Computed values of the defect formation energy, maximum shift of a host atom and maximum gap near the Fermi level are given for 12 point defects in crystals that contain phosphorus. We used PBE within VASP.

| crystal | crystal structure | defect | defect formation energy (eV) | max. shift of a host atom (Å) | max. gap near the Fermi level (eV) |
|---|---|---|---|---|---|
| Al4InAs2P3 | R3m | Al interstitial, cell of 31 atoms | 2.9 | 0.58 | 0.5 |
| KZnP | P6_3/mmc | Zn interstitial, −1% biaxial strain in the (0001) plane, cell of 25 atoms | 2.3 | 0.51 | 0.6 |
| Ga4As3P | P-43m | P vacancy, cell of 31 atoms | 3.3 | 0.46 | 0.6 |
| In5SbP4 | R3m | P vacancy (site 1 of 4), cell of 29 atoms | 2.3 | 0.38 | 0.2 |
| GaP | wurtzite | P-on-Ga antisite, −1.5% biaxial strain in the (0001) plane, cell of 36 atoms | 1.8 | 0.18 | 0.2 |
| Mg2ZnAsP | P3m1 | As-on-Zn antisite, cell of 30 atoms | 2.1 | 0.17 | 0.2 |
| MgSiP2 | I-42d | Si-on-P antisite, cell of 32 atoms | 2.1 | 0.14 | 0.6 |
| GaAlP2 | P3m1 | P-on-Al antisite, cell of 36 atoms | 2.9 | 0.08 | 0.4 |
| AlGa4As2P3 | Imm2 | P-on-As antisite, cell of 30 atoms | -0.2 | 0.08 | 1.1 |
| AlGaInP3 | P3m1 | Ga-on-Al antisite, cell of 24 atoms | 0.4 | 0.01 | 1.0 |
| AlGa2P3 | P3m1 | Al-on-Ga antisite (site 1 of 2), cell of 54 atoms | -0.4 | 0.01 | 1.6 |
| AlGa3P4 | Pmm2 | Al-on-Ga antisite (site 2 of 2), cell of 32 atoms | -0.4 | 0.01 | 1.6 |

For the 7 crystals that contain gallium, the maximum shift of a host atom averages 0.12 Å. For the others, it averages 0.36 Å. We observe a positive trend between the defect formation energy and the maximum shift of a host atom. Exceptions may occur. An exception appears for the P-on-Al antisite in GaAlP2 and the P-on-Ga antisite in GaP. Their defect formation energies are 2.9 eV and 1.8 eV, so the defect formation energy of the P-on-Al antisite in GaAlP2 is higher. Their maximum shifts of a host atom are 0.08 Å and 0.18 Å, so the maximum shift of a host atom of the P-on-Al antisite in GaAlP2 is smaller. All defects are neutral, and their energies are given for exchange of atoms with the pure elements.